Computed formation energy and mean nearest-neighbour distance of crystals that contain nickel

We calculated the formation energy and mean nearest-neighbour distance of 9 crystals that contain nickel with PBEsol, using CP2K, and collected the results in the table below. The column for mean atomic mass followed from the composition alone and did not depend on the calculations.

```
crystal            formation energy (eV/atom)  mean atomic mass (u)  mean nearest-neighbour distance (Å)
CoNiSi (P3m1)                          -0.470                  48.6                                2.303
NiGe (Pnma)                            -0.322                  65.7                                2.341
Zr4Ni7Ge6 (Im-3m)                      -0.650                  71.3                                2.534
NiP (Pbca)                             -0.526                  44.8                                2.231
InNi4Ge3 (Im-3m)                       -0.032                  70.9                                2.597
Ni4SiGe (P-6m2)                        -0.403                  55.9                                2.328
TiNi (CsCl type)                       -0.389                  53.3                                2.574
NiAu3Sn4 (Pmma)                        -0.148                 140.6                                2.727
Al2Ni (Immm)                           -0.384                  37.6                                2.533
```

Crystals with a higher mean atomic mass mostly showed a larger mean nearest-neighbour distance as well. The tendency did not hold for CoNiSi compared with Al2Ni: with a higher mean atomic mass (48.6 u against 37.6 u), CoNiSi had a smaller mean nearest-neighbour distance, 2.303 Å against 2.533 Å. NiGe and TiNi also departed from the trend. Although the mean atomic mass of NiGe (65.7 u) was higher than that of TiNi (53.3 u), the mean nearest-neighbour distance of NiGe was smaller, at 2.341 Å compared with 2.574 Å. The extremes of the mean nearest-neighbour distance were 2.727 Å for NiAu3Sn4 and 2.231 Å for NiP.